**Crystals of space group I4mm: Poisson's ratio, Young's modulus, bulk modulus and density**

Here you find 10 crystals of space group I4mm with their Poisson's ratio, Young's modulus, bulk modulus and density, all calculated with PBEsol using Quantum ESPRESSO.

| crystal | Poisson's ratio | Young's modulus (GPa) | bulk modulus (GPa) | density (g/cm³) |
|---|---|---|---|---|
| K4Li4Te3S | 0.2376 | 33 | 20.78 | 3.057 |
| K4Li4TeS3 | 0.2458 | 40 | 26.49 | 2.452 |
| HfGeN2O | 0.3934 | 95 | 149.20 | 6.447 |
| AlInO2 | 0.3493 | 100 | 111.02 | 4.820 |
| BaSrTiO4 | 0.2803 | 163 | 123.79 | 5.597 |
| CaLaAlO4 | 0.2707 | 230 | 166.93 | 5.355 |
| ScAlGaN3 | 0.2156 | 381 | 223.37 | 5.223 |
| ZrHf2C2N | 0.1957 | 476 | 260.44 | 11.108 |
| Ti2NbCN2 | 0.2255 | 491 | 298.27 | 6.375 |
| TiTaNbC3 | 0.2139 | 536 | 312.01 | 9.298 |

No crystal in the table has a density above that of ZrHf2C2N (11.108 g/cm³) or below that of K4Li4TeS3 (2.452 g/cm³). I see a tendency for bulk modulus and density to go up together, with some exceptions. There are exceptions, such as ScAlGaN3 and HfGeN2O: ScAlGaN3 has the higher bulk modulus (223.37 GPa against 149.20 GPa), yet its density is lower (5.223 g/cm³ against 6.447 g/cm³).